# Formation energy, mean nearest-neighbour distance and density across crystals of space group Cmmm

CP2K 2026.2 calculations at the PBE level gave the formation energy, mean nearest-neighbour distance and density of the 18 crystals of space group Cmmm listed here.

| crystal | formation energy (eV/atom) | mean nearest-neighbour distance (Å) | density (g/cm³) |
|---|---|---|---|
| WMo | 0.01 | 2.7463 | 14.544 |
| Zr2InCoNi | −0.45 | 2.6638 | 7.993 |
| Zr2InFeCo | −0.26 | 2.5949 | 7.812 |
| TaSi | −0.22 | 2.5944 | 11.045 |
| MoTe2Se9 | 0.41 | 2.5582 | 3.745 |
| ZrHfS4 | −1.50 | 2.5221 | 4.767 |
| Al4NiCu | −0.22 | 2.4779 | 4.032 |
| TiSnS4 | −0.67 | 2.4537 | 3.694 |
| Co3NiSi8 | −0.40 | 2.3140 | 4.933 |
| NbBiN2Cl2 | −0.36 | 2.2650 | 5.738 |
| TaSO | −1.73 | 2.1802 | 8.238 |
| Sc4AlInN6 | −1.39 | 2.1778 | 4.935 |
| YAl3N4 | −1.13 | 2.0953 | 4.608 |
| TiTaN | −1.13 | 2.0797 | 10.382 |
| ZnCdO2 | −1.19 | 2.0550 | 5.673 |
| TaNbO4 | −2.58 | 2.0227 | 7.798 |
| NbIr2RuO8 | −1.32 | 1.9890 | 8.753 |
| ZrSiO4 | −2.77 | 1.8702 | 4.778 |

MoTe2Se9 has the highest formation energy in the table (0.41 eV/atom), and ZrSiO4 has the lowest (−2.77 eV/atom). As a rule, a larger mean nearest-neighbour distance goes with a higher formation energy in this table. One exception: Zr2InCoNi has a larger mean nearest-neighbour distance than Al4NiCu (2.6638 Å against 2.4779 Å), while its formation energy is lower (−0.45 eV/atom against −0.22 eV/atom). ZnCdO2 (2.0550 Å) and TaNbO4 (2.0227 Å) nearly match in mean nearest-neighbour distance. In formation energy they differ clearly, −1.19 eV/atom against −2.58 eV/atom.